## Calculated change in volume per atom and distance to the site's neighbours for point defects in crystals that contain sulfur

What this table holds is the change in volume per atom and distance to the site's neighbours of 10 point defects in crystals that contain sulfur. None of it is measured: every value comes from PET-OMAD-S calculations run in UPET.

```
crystal    crystal structure                      defect  change in volume (%)  mean distance to neighbours (Å)
YS                 rock salt                    12.5% Se                   1.6                           2.8182
CsCu4S3               P4/mmm                    8.33% Cl                   3.0                           2.8066
Ti2SeS                  Imm2  Pb-doped, cell of 32 atoms                   4.4                           2.7413
PdPtS2                  Pmm2  Bi-doped, cell of 24 atoms                   4.5                           2.6916
NbSnS2              P6_3/mmc  As-doped, cell of 32 atoms                  −1.0                           2.6019
TaInSe2S2             P2_1/c                    6.25% As                   0.7                           2.5984
Zn2HgS3                 P3m1   P-doped, cell of 36 atoms                   0.0                           2.3818
Cu2GeTeS2               Imm2  As-doped, cell of 30 atoms                   0.8                           2.3583
Al2HgS4               spinel                    6.25% Co                  −1.0                           2.2801
Ga2CdS4                  I-4                      10% Si                  −0.9                           2.1549
```

If you run down the column, YS with 12.5% Se has the largest distance to the site's neighbours at 2.8182 Å, and Ga2CdS4 with 10% Si has the smallest at 2.1549 Å. Looking across the table, a larger distance to the site's neighbours tends to come with a larger change in volume per atom. An exception is YS with 12.5% Se: its distance to the site's neighbours is larger than that of Bi-doped PdPtS2 (2.8182 Å against 2.6916 Å), yet its change in volume per atom is smaller (1.6 % against 4.5 %).